**Volume per atom, longitudinal speed of sound and shear modulus in crystals that contain silicon, calculated values**

The volume per atom, longitudinal speed of sound and shear modulus of 17 crystals that contain silicon are given below. Each value is a calculated result. The calculations used SevenNet-0 in SevenNet 0.13.0.

| crystal | structure | volume per atom (Å³) | longitudinal speed of sound (km/s) | shear modulus (GPa) |
|---|---|---|---|---|
| ZnSiO3 | Pnma | 8.6 | 8.37 | 119.87 |
| Y2Si2O7 | Fd-3m | 10.4 | 8.34 | 105.46 |
| SiGe4SnN8 | R3m | 10.5 | 7.73 | 116.17 |
| Zn2SiSnO6 | P2_1/c | 9.9 | 7.20 | 93.86 |
| Zr2TiSiO8 | I-4 | 10.6 | 7.19 | 47.81 |
| LaTaSi2O8 | I-4m2 | 12.1 | 6.74 | 60.46 |
| NbFe6Si6 | P6/mmm | 11.8 | 6.51 | 55.89 |
| Si3PbC4 | R3m | 12.2 | 6.44 | 62.26 |
| HfSiC2 | P6_3mc | 12.8 | 6.18 | 68.30 |
| VW3Si8 | Immm | 13.5 | 5.99 | 67.86 |
| Co2SiGe | P2_1 | 11.7 | 5.83 | 66.55 |
| Co2NiRuSi8 | R3m | 13.5 | 5.80 | 13.27 |
| ZrHfCo4Si4 | Cmmm | 13.5 | 5.71 | 55.53 |
| AlNi12Si2Ge | I4/mmm | 11.0 | 5.56 | 52.52 |
| SiO2 | Pna2_1 | 15.6 | 5.50 | 33.49 |
| TaSiC2 | P-4m2 | 12.3 | 5.30 | 50.49 |
| K2SiF6 | Fm-3m | 15.7 | 3.63 | 10.01 |

ZnSiO3 has the highest longitudinal speed of sound in the table, at 8.37 km/s. K2SiF6 has the lowest, at 3.63 km/s. The volume per atom mostly falls as the longitudinal speed of sound grows. A few crystals may break this pattern. Compare HfSiC2 with AlNi12Si2Ge. The longitudinal speed of sound is higher for HfSiC2, at 6.18 km/s against 5.56 km/s. The volume per atom of HfSiC2, 12.8 Å³, is nevertheless larger than that of AlNi12Si2Ge, 11.0 Å³. Compare also Si3PbC4 with Co2SiGe. The longitudinal speed of sound is higher for Si3PbC4, at 6.44 km/s against 5.83 km/s. The volume per atom does not follow. For Si3PbC4 it is 12.2 Å³, and for Co2SiGe it is 11.7 Å³, so it is larger for Si3PbC4. A similar longitudinal speed of sound does not mean a similar volume per atom. AlNi12Si2Ge and SiO2 show this. Their longitudinal speeds of sound are 5.56 km/s and 5.50 km/s, their volumes per atom 11.0 Å³ and 15.6 Å³. Consider the 6 crystals that contain oxygen. On average their longitudinal speed of sound is 7.22 km/s. The other crystals average 5.88 km/s.